### Calculated volume per atom and density for crystals of space group Imm2

Below are volume per atom and density of 11 crystals of space group Imm2. They come from PET-OMat-S+D3(BJ) calculations run in UPET 0.3.1. The formula of each crystal fixes its mean atomic mass. The calculations play no part in it.

```
crystal     volume per atom (Å³)  density (g/cm³)  mean atomic mass (u)
TaNbSb2                    20.78           10.338                   129
In3AsP2                    26.53            5.021                    80
In5AsP4                    26.14            4.911                    77
Al2GaSbAs2                 24.71            4.427                    66
Al3SbAs2                   24.75            3.943                    59
Ga3AsP2                    21.04            4.552                    58
ScAlInN3                   10.80            5.865                    38
Al3AsP2                    21.04            2.865                    36
AlB2AsP2                   14.75            3.481                    31
B3AsP2                     12.09            3.874                    28
B3PN2                       7.57            3.341                    15
```

Where the mean atomic mass is higher, the volume per atom is usually larger too. The tendency does not hold for TaNbSb2 and Al3SbAs2. TaNbSb2 has a higher mean atomic mass (129 u vs. 59 u). Its volume per atom is nonetheless smaller (20.78 Å³ vs. 24.75 Å³). ScAlInN3 and AlB2AsP2 form one more exception. ScAlInN3 has the higher mean atomic mass of the two, 38 u against 31 u. Its volume per atom is smaller all the same, 10.80 Å³ against 14.75 Å³. Of all entries, In3AsP2 has the largest volume per atom (26.53 Å³). B3PN2 has the smallest (7.57 Å³).